The table below lists change in volume per atom, substitution energy and maximum gap near the Fermi level for 8 point defects in crystals that contain indium, all calculated with PBEsol in the unnamed code.

```json
[
  {"crystal": "InGaZnO4", "crystal structure": "R3m", "defect": "Nb-doped, cell of 28 atoms", "change in volume (%)": 0.640, "substitution energy (eV)": -0.65, "max. gap near the Fermi level (eV)": 1.27},
  {"crystal": "Al2InP3", "crystal structure": "P3m1", "defect": "Sn-doped, −2.4% biaxial strain in the (0001) plane, cell of 24 atoms", "change in volume (%)": 0.486, "substitution energy (eV)": 0.96, "max. gap near the Fermi level (eV)": 0.90},
  {"crystal": "Sc3Zn2InO8", "crystal structure": "Cm", "defect": "Ti-doped, cell of 28 atoms", "change in volume (%)": -1.141, "substitution energy (eV)": 1.38, "max. gap near the Fermi level (eV)": 2.34},
  {"crystal": "Mg2InAgTe4", "crystal structure": "I-42m", "defect": "Si-doped, cell of 32 atoms", "change in volume (%)": -0.967, "substitution energy (eV)": 1.63, "max. gap near the Fermi level (eV)": 0.78},
  {"crystal": "YScInN3", "crystal structure": "I4mm", "defect": "C-doped, cell of 30 atoms", "change in volume (%)": 0.860, "substitution energy (eV)": 3.38, "max. gap near the Fermi level (eV)": 0.33},
  {"crystal": "YScIn2N4", "crystal structure": "R-3m", "defect": "Mg-doped, cell of 32 atoms", "change in volume (%)": -0.099, "substitution energy (eV)": 3.49, "max. gap near the Fermi level (eV)": 1.88},
  {"crystal": "ScInN2", "crystal structure": "Cm", "defect": "C-doped, cell of 36 atoms", "change in volume (%)": 0.479, "substitution energy (eV)": 3.64, "max. gap near the Fermi level (eV)": 1.09},
  {"crystal": "GaInO3", "crystal structure": "P6_3/mmc", "defect": "Hg-doped, cell of 40 atoms", "change in volume (%)": 0.732, "substitution energy (eV)": 4.55, "max. gap near the Fermi level (eV)": 0.73}
]
```

On the whole, crystals with a larger change in volume per atom have a smaller maximum gap near the Fermi level, though not every pair follows this. Nb-doped InGaZnO4 and Si-doped Mg2InAgTe4 don't fit this. The change in volume per atom of Nb-doped InGaZnO4 is larger (0.640 % vs. −0.967 %), but its maximum gap near the Fermi level of 1.27 eV is larger than the 0.78 eV of Si-doped Mg2InAgTe4. C-doped YScInN3 comes out with the largest change in volume per atom, 0.860 %. The smallest change in volume per atom belongs to Ti-doped Sc3Zn2InO8, at −1.141 %. Defect energies are for neutral defects, with atoms exchanged with the pure elements.